I calculated the volume per atom and density for 12 crystals of two elements with PBEsol+D4, using GPAW 26.7.0, and list the results below. Note on the table: the mean atomic mass is taken from the formula and is not a calculated quantity.

```
crystal     structure  mean atomic mass (u)  volume per atom (Å³)  density (g/cm³)
MgO2             R-3m                 18.77                  9.95             3.13
TiAl          WC type                 37.42                 15.97             3.89
Ni3Si      Cu3Au type                 51.04                 10.33             8.21
AgCl        rock salt                 71.66                 19.68             6.05
HfS2        CdI2 type                 80.87                 21.14             6.35
Al2Pt    antifluorite                 83.01                 16.87             8.17
WC            WC type                 97.93                 10.17            15.99
YSb         rock salt                105.33                 27.99             6.25
In3Sb      Cu3Au type                116.55                 25.48             7.60
MoTe2        P6_3/mmc                117.05                 23.17             8.39
MnPt3      Cu3Au type                160.04                 14.31            18.57
Ta3Ru           Fm-3m                160.98                 16.18            16.52
```

I find the largest value of density for MnPt3, 18.57 g/cm³, and the smallest for MgO2, 3.13 g/cm³. As a rule, a higher mean atomic mass goes with a higher density in this table, with some exceptions. YSb and Ni3Si go against this: YSb has the higher mean atomic mass of the two (105.33 u against 51.04 u), yet its density is lower (6.25 g/cm³ against 8.21 g/cm³). YSb is less dense than Ni3Si even though its atoms are heavier. The reason is that they take up more room, with a volume per atom of 27.99 Å³ against 10.33 Å³, and density is the mean atomic mass divided by the volume per atom.